Densities of states near the Fermi level of crystals of space group Pm

For 16 crystals of space group Pm, the table gives densities of states near the Fermi level. The values come from r2SCAN+rVV10 calculations that I run in VASP 6.6.1. I relaxed the crystal structures beforehand with PBEsol, a different method from the one behind these values. Unlike the other columns, the mean atomic mass follows directly from the formula.

```
crystal	DOS within 0.2 eV of the Fermi level (states/eV per atom)	mean atomic mass (u)
Nb3IrSi4	0.49	72.91
Co2Pt2SiGe3	0.18	94.25
NiPd2RuGe4	0.27	82.89
Ni4Si3Ge	0.26	48.96
NiPd3Pt2Si3	0.20	94.71
NiPd2PtSi4	0.24	72.37
PdPtSiGe	0.26	100.55
GaInAsN	0.09	68.37
Pt4Si3Ge	0.21	117.15
ZrTi3Si4	0.27	43.40
Ga2Tl2Bi3Sb	0.45	162.11
CoNi2PdGe4	0.30	71.66
NiRu3Si4	0.40	59.28
Hf3IrSi4	0.35	105.00
Pd4Si3Ge	0.23	72.82
NiIrSiGe	0.16	87.91
```

Sorting by density of states near the Fermi level does not bring the mean atomic mass into any clear order in this set. Take Ni4Si3Ge 0.26 states/eV per atom, Pd4Si3Ge 0.23 states/eV per atom, Pt4Si3Ge 0.21 states/eV per atom: one element moves down its group, and each step lowers the density of states near the Fermi level. GaInAsN has the lowest density of states near the Fermi level, 0.09 states/eV per atom, and Nb3IrSi4 the highest, 0.49 states/eV per atom.